# Crystals that contain barium: band gaps from calculation

For 10 crystals that contain barium, the band gaps were calculated with vdW-DF-cx in SIESTA, and the table gathers the results. The atomic positions and cell shapes were taken from r2SCAN relaxations done beforehand. The mean atomic mass column is read off the formula, not computed in the runs.

| crystal | band gap (eV) | mean atomic mass (u) |
|---|---|---|
| BaCaPb4 (Pnma) | 0.0 | 167.70 |
| BaHf2PbO6 (P4/mmm) | 3.4 | 79.75 |
| BaHfSnPbO6 (P4mm) | 2.3 | 73.77 |
| BaSrHf2O6 (P4/mmm) | 3.6 | 67.79 |
| Ba2TiPbO6 (P4/mmm) | 0.0 | 62.57 |
| BaCaZr2O6 (Fm-3m) | 3.1 | 45.59 |
| BaLi2GeS4 (I-42m) | 2.2 | 44.01 |
| BaSrTi2O6 (P4mm) | 1.8 | 41.67 |
| BaCaTi2O6 (P4mm) | 1.8 | 36.91 |
| BaCaTi2O6 (Fm-3m) | 1.8 | 36.91 |

There is no obvious trend linking mean atomic mass to band gap among these crystals. Averaged over the 3 crystals that contain hafnium, the band gap comes to 3.1 eV. For the others it is 1.5 eV.